Below are 7 crystals with the rock-salt structure with their Fermi velocity, density of states near the Fermi level and lattice parameter a. The values come from calculations with PBEsol, run in CP2K.

| crystal | mean Fermi velocity (×10⁵ m/s) | DOS within 0.2 eV of the Fermi level (states/eV per atom) | a (Å) |
|---|---|---|---|
| CrN | 2.247 | 1.2 | 4.098 |
| BiSe | 9.943 | 0.7 | 6.127 |
| VC | 4.790 | 0.5 | 4.129 |
| GeC | 6.980 | 0.4 | 4.395 |
| AlAs | 7.676 | 0.4 | 5.295 |
| ZrN | 10.506 | 0.3 | 4.556 |
| LuBi | 7.582 | 0.2 | 6.177 |

The Fermi velocity and the lattice parameter a tend to rise together. A higher Fermi velocity mostly goes with a larger lattice parameter a. The tendency does not hold for ZrN and LuBi. The Fermi velocity of ZrN is higher (10.506 ×10⁵ m/s, against 7.582 ×10⁵ m/s for LuBi). Its lattice parameter a is smaller (4.556 Å, against 6.177 Å). The lattice parameter a is largest for LuBi (6.177 Å) and smallest for CrN (4.098 Å).